# A table of distance to the site's neighbours and change in volume per atom for sulfur-doped crystals

Below are 9 sulfur-doped crystals with their distance to the site's neighbours and change in volume per atom, each calculated with MACE-MPA-0 using MACE 0.3.16.

```
crystal,crystal structure,defect,mean distance to neighbours (Å),change in volume (%)
KIO4,I4_1/a,"S-doped, cell of 24 atoms",1.50,-1.85
NaLiAsPN4,I-4,"S-doped, cell of 32 atoms",2.21,4.20
TaNbC2,P-6m2,"S-doped, cell of 32 atoms",2.37,2.02
Sn3N4,P6_3/m,"S-doped, cell of 28 atoms",2.48,3.75
Ga2PN,R3m,"S-doped, cell of 28 atoms",2.49,4.40
LaB4C2,Amm2,"S-doped, cell of 28 atoms",2.59,13.14
In3AsPN,P3m1,"S-doped, cell of 24 atoms",2.76,4.91
Sb2As2Te5Se,Cm,"S-doped, cell of 30 atoms",3.08,0.28
La4BiSb3,Pm-3m,"S-doped, cell of 32 atoms",3.17,-2.11
```

We see no clear trend linking the distance to the site's neighbours to the change in volume per atom in this set. Of all the crystals listed, S-doped LaB4C2 has the largest change in volume per atom (13.14 %) and S-doped La4BiSb3 the smallest (-2.11 %).